We calculated the density and lattice parameter a of 6 crystals of space group Fm-3m that contain yttrium with PW91. The runs were done in VASP. The table below collects the results. The calculations do not produce the mean atomic mass. We obtain it from the formula of each crystal.

| crystal | density (g/cm³) | a (Å) | mean atomic mass (u) |
|---|---|---|---|
| Li3Y | 2.0 | 7.1931 | 27.4 |
| YAl3 | 3.5 | 6.8708 | 42.5 |
| K2YAuCl6 | 3.1 | 10.7024 | 57.7 |
| YAg2AuCl6 | 4.1 | 10.5269 | 71.4 |
| YCd3 | 7.6 | 7.1892 | 106.5 |
| YSn3 | 6.6 | 7.6551 | 111.3 |

K2YAuCl6 has the largest lattice parameter a in the table, at 10.7024 Å. YAl3 has the smallest, at 6.8708 Å. The table gives no clear link between the lattice parameter a and the mean atomic mass. A similar lattice parameter a does not imply a similar mean atomic mass here. Li3Y and YCd3 have lattice parameters a of 7.1931 Å and 7.1892 Å but mean atomic masses of 27.4 u and 106.5 u.